### Computed formation energy and mean nearest-neighbour distance of crystals that contain lead

Calculations with MACE at the MACE-MPA-0 level supply the formation energy and mean nearest-neighbour distance of the 11 crystals that contain lead assembled in the table. Unlike the other entries, the mean atomic mass is taken from the formula rather than from the calculations.

```
crystal        structure  formation energy (eV/atom)  mean nearest-neighbour distance (Å)  mean atomic mass (u)
BaTi2PbO6           P4mm                      -2.849                                2.029                  53.6
Hf3SnPb2O9        P4/mmm                      -2.670                                2.246                  80.8
ZrHfPb2O6           Imm2                      -2.660                                2.118                  78.0
PbZrO3              I4/m                      -2.567                                2.049                  69.3
ZrTiPb2O6           I4mm                      -2.516                                2.061                  64.9
ZrNbPb2O6         P4/mmm                      -2.308                                2.231                  69.5
TaNbAl2Pb4O12     I4/mmm                      -2.290                                2.115                  67.4
KScPb2O6            Amm2                      -1.589                                2.188                  59.4
Cs2Pb2Br3Cl3       P-4m2                      -1.544                                3.160                 102.6
Si5Ge6Pb            P3m1                       0.102                                2.451                  65.3
Si5Pb3              Amm2                       0.337                                2.509                  95.3
```

The data suggest that the mean atomic mass is generally higher in crystals whose mean nearest-neighbour distance is larger. One departure from the trend concerns KScPb2O6 and PbZrO3. Although the mean nearest-neighbour distance of KScPb2O6 is larger, at 2.188 Å compared with 2.049 Å, its mean atomic mass is lower, 59.4 u against 69.3 u.

The comparison of Si5Ge6Pb with ZrHfPb2O6 also breaks the pattern: with 2.451 Å against 2.118 Å, Si5Ge6Pb has the larger mean nearest-neighbour distance of the two, while its mean atomic mass (65.3 u) is lower than that of ZrHfPb2O6 (78.0 u). Of the crystals in the table, Cs2Pb2Br3Cl3 has the largest mean nearest-neighbour distance, at 3.160 Å, while BaTi2PbO6 has the smallest, at 2.029 Å.